Crystals of space group Cm, degree of spin polarisation near the Fermi level, formation energy, density and volume per atom

The table holds 11 crystals of space group Cm with their degree of spin polarisation near the Fermi level, formation energy, density and volume per atom, all calculated with PBE+D3(BJ) using VASP.

| crystal | degree of spin polarisation (%) | formation energy (eV/atom) | density (g/cm³) | volume per atom (Å³) |
|---|---|---|---|---|
| V2AsPS6 | 99.85 | -0.57 | 3.44 | 19.3 |
| V2SbAsS6 | 99.55 | -0.48 | 3.96 | 20.6 |
| NbCrS4 | 33.18 | -0.96 | 4.48 | 16.9 |
| VSnSeS3 | 51.94 | -0.58 | 4.63 | 20.6 |
| VInSe2S2 | 83.53 | -0.49 | 4.93 | 21.8 |
| ScVAs2I2 | 54.42 | -0.65 | 5.07 | 27.3 |
| VAlAs2I2 | 18.92 | -0.27 | 5.13 | 26.0 |
| VSn2Se4S2 | 60.37 | -0.46 | 5.49 | 22.5 |
| VSnSe3S | 35.00 | -0.50 | 5.57 | 21.8 |
| NbVAs2Br2 | 32.17 | -0.42 | 6.06 | 20.7 |
| VFeTe2S2 | 3.38 | -0.46 | 6.25 | 18.9 |

Crystals with a higher degree of spin polarisation near the Fermi level mostly have a lower density, though not in every case. I note VSn2Se4S2 as an exception. Against NbCrS4, it has the higher degree of spin polarisation near the Fermi level (60.37 % against 33.18 %), while its density is higher (5.49 g/cm³ against 4.48 g/cm³). There is one more case of this kind. Although the degree of spin polarisation near the Fermi level of VSnSe3S (35.00 %) is higher than that of VAlAs2I2 (18.92 %), the density of VSnSe3S is higher, 5.57 g/cm³ compared with 5.13 g/cm³ for VAlAs2I2.